We consider 13 crystals of three elements. Their volume per atom, net spin moment per atom outside the frozen 4f shells and formation energy, given in the table, are results of PBE calculations carried out in VASP. Unlike the other columns, the mean atomic mass is not calculated but obtained from the formula of each crystal.

| crystal | structure | volume per atom (Å³) | net moment per atom, without frozen 4f (μB) | formation energy (eV/atom) | mean atomic mass (u) |
|---|---|---|---|---|---|
| Ho2Fe17C | C2/m | 12.9 | 1.861 | -0.043 | 65 |
| PrMnSb | Pnma | 24.2 | 1.016 | -0.490 | 106 |
| ErFeSn4 | Pmma | 24.0 | 0.281 | -0.065 | 116 |
| Pr2Mn17C2 | C2/m | 12.8 | 0.244 | 0.002 | 59 |
| Er3Co2Si3 | Cmcm | 17.7 | 0.091 | -0.765 | 88 |
| Er2Co3Ge5 | C2/c | 16.1 | 0.055 | -0.568 | 87 |
| TmCo4Ge2 | P4_2/mnm | 13.7 | 0.049 | -0.388 | 79 |
| Er12In3Fe2 | I4/mmm | 26.5 | 0.033 | -0.233 | 145 |
| PrNiB4 | I4/mmm | 10.7 | 0.000 | -0.514 | 40 |
| SmFeSn | Pnma | 22.2 | 0.000 | -0.326 | 108 |
| TmMg9Co2 | P6/mmm | 20.4 | 0.000 | 0.088 | 42 |
| TbNi2B2 | C2/c | 12.2 | 0.000 | -0.556 | 60 |
| TmMnGe | Pnma | 18.7 | 0.000 | -0.534 | 99 |

A larger volume per atom is generally accompanied by a higher mean atomic mass in this table. Consider, as a counterexample, TmMg9Co2 and TmCo4Ge2. The volume per atom is 20.4 Å³ for TmMg9Co2 and 13.7 Å³ for TmCo4Ge2, whereas the mean atomic mass is 42 u and 79 u, so the mean atomic mass of TmMg9Co2 is lower despite its larger volume per atom. If we separate the 4 crystals that contain iron from the rest, we find a mean volume per atom of 21.4 Å³ for them and of 16.3 Å³ for the others. The volume per atom ranges from 10.7 Å³ for PrNiB4 to 26.5 Å³ for Er12In3Fe2. Volumes calculated with PBE tend to be slightly larger than measured ones, so the densities are slightly too low.